Listed here are 10 crystals that contain palladium together with their maximum atomic spin moment and volume per atom, which were computed with PBE+U using VASP. The mean atomic mass listed in the table is not a result of the calculations but follows directly from the chemical formula.

| crystal | structure | max. spin moment of an atom (μB) | volume per atom (Å³) | mean atomic mass (u) |
|---|---|---|---|---|
| EuPdSb | Pnma | 6.7 | 24.68 | 126.7 |
| EuCdPd | Pnma | 6.7 | 24.79 | 123.6 |
| Eu2Pd5Sn4 | Cmce | 6.8 | 23.49 | 119.2 |
| Eu3Pd4Ge4 | I-43m | 6.7 | 22.16 | 106.6 |
| Gd3Pd20P6 | Fm-3m | 6.9 | 16.05 | 96.1 |
| Eu4Pd5P5 | Cmcm | 6.7 | 20.17 | 92.5 |
| LiEuPdSi2 | P4/nmm | 6.7 | 19.45 | 64.3 |
| Ba2NiPdF9 | P2_1 | 1.8 | 15.44 | 47.0 |
| Mn3Pd4O6F6 | I-43m | 4.0 | 15.41 | 42.1 |
| K2Mn3PdO6 | R-3m | 3.7 | 17.57 | 37.1 |

Among the entries, EuCdPd has the largest volume per atom at 24.79 Å³, while Mn3Pd4O6F6 has the smallest, at 15.41 Å³. In general, a higher mean atomic mass goes along with a larger volume per atom in this set. Gd3Pd20P6 and LiEuPdSi2 go against this: Gd3Pd20P6 has the higher mean atomic mass of the two (96.1 u against 64.3 u), yet its volume per atom is smaller (16.05 Å³ against 19.45 Å³). Ba2NiPdF9 and K2Mn3PdO6 likewise depart from the tendency, since Ba2NiPdF9 has the higher mean atomic mass (47.0 u versus 37.1 u) while its volume per atom of 15.44 Å³ is smaller than the 17.57 Å³ found for K2Mn3PdO6. Averaged over the 6 entries that contain europium, the volume per atom is 22.46 Å³, compared with 16.12 Å³ for the rest.